## Crystals that contain oxygen, with calculated longitudinal speed of sound, shear modulus and density

Each row of the table is one of 8 crystals that contain oxygen, and the columns give its longitudinal speed of sound, shear modulus and density. The numbers were calculated in the chgnet package with CHGNet 0.3.0.

| crystal | longitudinal speed of sound (km/s) | shear modulus (GPa) | density (g/cm³) |
|---|---|---|---|
| CO2 (P4_12_12) | 8.6 | 96.56 | 3.1 |
| NiCuO4 (Imma) | 4.7 | 30.51 | 4.6 |
| Al3WMo2O12 (C2/m) | 6.5 | 64.99 | 5.7 |
| AlCoAgO3 (Imm2) | 4.8 | 20.86 | 5.7 |
| TaSbO4 (Cmmm) | 5.5 | 43.75 | 7.3 |
| GaInCu2W4O16 (C2) | 4.4 | 33.75 | 7.6 |
| HfSnO4 (Cmmm) | 5.8 | 70.36 | 7.9 |
| HfO2 (P4_2/mnm) | 6.0 | 84.44 | 9.2 |

Of the crystals listed, CO2 has the highest shear modulus (96.56 GPa) and AlCoAgO3 the lowest (20.86 GPa). Across the table, a higher shear modulus tends to go with a higher longitudinal speed of sound. Compare GaInCu2W4O16 with AlCoAgO3. Although GaInCu2W4O16 has the higher shear modulus (33.75 GPa, against 20.86 GPa), its longitudinal speed of sound of 4.4 km/s is lower than the 4.8 km/s of AlCoAgO3.